**Table of density of states near the Fermi level, substitution energy, change in volume per atom and distance to the site's neighbours for point defects in crystals that contain silicon**

The table lists 14 point defects in crystals that contain silicon with their density of states near the Fermi level, substitution energy, change in volume per atom and distance to the site's neighbours. We calculate all values with r2SCAN in the unnamed code.

| crystal | crystal structure | defect | DOS within 0.4 eV of the Fermi level (states/eV per atom) | substitution energy (eV) | change in volume (%) | mean distance to neighbours (Å) |
|---|---|---|---|---|---|---|
| Si3Ge2SnC2 | P3m1 | Ga-doped, cell of 32 atoms | 0.1 | −1.0 | −2.3 | 2.08 |
| CuPdSi2Ge2 | R3m | In-doped, cell of 24 atoms | 0.3 | −0.5 | 2.1 | 2.82 |
| Fe6Si | R-3m | Co-doped, cell of 28 atoms | 0.6 | −0.2 | −0.2 | 2.45 |
| Si4Ge3SnC2 | Cm | P-doped, cell of 30 atoms | 0.1 | −0.2 | −1.0 | 2.34 |
| V3Si | Pm-3n | Mn-doped, cell of 32 atoms | 1.1 | 0.0 | −1.0 | 2.69 |
| TiSi | Cmmm | Zr-doped, cell of 32 atoms | 0.5 | 0.2 | 1.8 | 2.84 |
| TiNiSi2 | Pmmm | Co-doped, cell of 32 atoms | 0.5 | 0.3 | 0.1 | 2.59 |
| Hf2Ni2Si3 | Cmcm | Ge-doped, cell of 28 atoms | 0.4 | 0.5 | 0.6 | 2.37 |
| Si3Sn | P2_1/m | Bi-doped, cell of 32 atoms | 0.2 | 0.9 | 0.7 | 2.73 |
| ZrTiSi2Ge2 | C2 | Cu-doped, cell of 36 atoms | 0.4 | 1.2 | 0.3 | 2.93 |
| MnAl2Si | P6_3/mmc | Sn-doped, cell of 32 atoms | 0.4 | 1.3 | 1.6 | 2.75 |
| NiSi | P2_13 | Sn-doped, cell of 32 atoms | 0.3 | 1.6 | 2.9 | 2.55 |
| Mo3Si5Ge | Fmm2 | Sb-doped, cell of 27 atoms | 0.2 | 2.3 | 2.8 | 2.71 |
| FeSi | CsCl type | Sn-doped, cell of 32 atoms | 0.5 | 3.3 | 3.1 | 2.46 |

The table shows a trend. The substitution energy is usually higher in crystals whose change in volume per atom is larger. An exception is In-doped CuPdSi2Ge2 against Co-doped TiNiSi2. Its change in volume per atom is larger (2.1 % against 0.1 %), yet its substitution energy is lower (−0.5 eV against 0.3 eV).

The defects have no charge, and their energies assume exchange of atoms with the pure elements.